Nitrogen vacancies compared by outward shift of the neighbours and defect formation energy

Here are 8 nitrogen vacancies. Their outward shift of the neighbours and defect formation energy were calculated with MACE-MPA-0 in MACE.

```
crystal	crystal structure	defect	mean outward shift of neighbours (Å)	defect formation energy (eV)
MgSiN2	Pna2_1	N vacancy (site 2 of 2), cell of 31 atoms	-0.09	4.5
Al2GaN3	P3m1	N vacancy (site 3 of 6), cell of 47 atoms	-0.09	4.7
Al7GaN8	Cm	N vacancy (site 8 of 8), cell of 31 atoms	-0.06	5.3
AlIn2N3	P3m1	N vacancy (site 6 of 6), cell of 35 atoms	0.00	3.2
AlN	P6_3/mmc	N vacancy, cell of 31 atoms	0.01	4.3
Nb2N	P-31m	N vacancy (site 1 of 2), cell of 26 atoms	0.02	3.0
AlBN2	Pmc2_1	N vacancy (next to 2 Al and 2 B), cell of 63 atoms	0.06	4.5
ZrHf2Si3N8	P1	N vacancy (site 1 of 8), cell of 27 atoms	0.11	2.9
```

The outward shift of the neighbours and the defect formation energy tend to move in opposite directions: larger outward shift of the neighbours, lower defect formation energy. Compare the N vacancy in AlBN2 and the N vacancy in AlIn2N3: the outward shift of the neighbours of the N vacancy in AlBN2 is larger (0.06 Å against 0.00 Å), while its defect formation energy is higher (4.5 eV against 3.2 eV). Only neutral defects are considered, and their energies assume atoms are exchanged with the pure elements.